**Results for crystals that contain phosphorus: band gap, volume per atom and density**

For 6 crystals that contain phosphorus, the table gives the band gap, volume per atom and density as calculated with rev-vdW-DF2. The calculations were run in Quantum ESPRESSO.

| crystal | band gap (eV) | volume per atom (Å³) | density (g/cm³) |
|---|---|---|---|
| PTeF (P-6m2) | 0.000 | 19.023 | 5.2 |
| AlPS4 (I222) | 2.163 | 24.262 | 2.1 |
| In2B4PN5 (P3m1) | 0.000 | 11.308 | 4.6 |
| SiP (P-3m1) | 0.161 | 20.543 | 2.4 |
| AlSb2PTe5 (P3m1) | 0.000 | 28.816 | 6.0 |
| SiP (R-3m) | 0.377 | 20.413 | 2.4 |

The band gap mostly runs against the density, so that a higher density tends to come with a smaller band gap.